Table of electronic permittivity, maximum zone-centre phonon frequency without LO shift and effective electron mass for crystals of space group Immm

The table below lists the electronic permittivity, maximum zone-centre phonon frequency without LO shift and effective electron mass of 9 crystals of space group Immm, which I calculated with PBEsol in VASP. The column with the mean atomic mass comes from the formula alone.

\begin{tabular}{lrrrr}
\hline
crystal & mean atomic mass (u) & electronic relative permittivity & max. phonon at Γ, no LO shift (cm⁻¹) & electron mass (mₑ) \\
\hline
Cs3BrCl2 & 91.6 & 2.6 & 114.32 & 0.388 \\
RbO & 50.7 & 2.8 & 841.59 & 0.659 \\
Si3GeO8 & 23.7 & 3.7 & 904.36 & 0.418 \\
Si3SnO8 & 27.6 & 3.7 & 911.83 & 0.360 \\
Si2GeSnO8 & 31.3 & 4.0 & 878.14 & 0.305 \\
KAg2Cl3 & 60.2 & 4.1 & 223.06 & 0.324 \\
HfSi2SnO8 & 40.1 & 4.2 & 861.62 & 0.344 \\
SrZn2O3 & 44.4 & 4.6 & 581.36 & 0.264 \\
Li2PdO2 & 30.5 & 5.5 & 616.09 & 0.839 \\
\hline
\end{tabular}

Of all entries, Si3SnO8 shows the highest maximum zone-centre phonon frequency without LO shift (911.83 cm⁻¹), while Cs3BrCl2 shows the lowest maximum zone-centre phonon frequency without LO shift (114.32 cm⁻¹). Sorting the table by maximum zone-centre phonon frequency without LO shift puts most crystals in roughly the reverse order by mean atomic mass, so a higher maximum zone-centre phonon frequency without LO shift usually means a lower mean atomic mass. An example against the trend: HfSi2SnO8 has a higher maximum zone-centre phonon frequency without LO shift than Li2PdO2, 861.62 cm⁻¹ compared with 616.09 cm⁻¹, and still a higher mean atomic mass, 40.1 u compared with 30.5 u. The 4 crystals that contain silicon have a mean maximum zone-centre phonon frequency without LO shift of 888.99 cm⁻¹. For the others the mean is 475.28 cm⁻¹.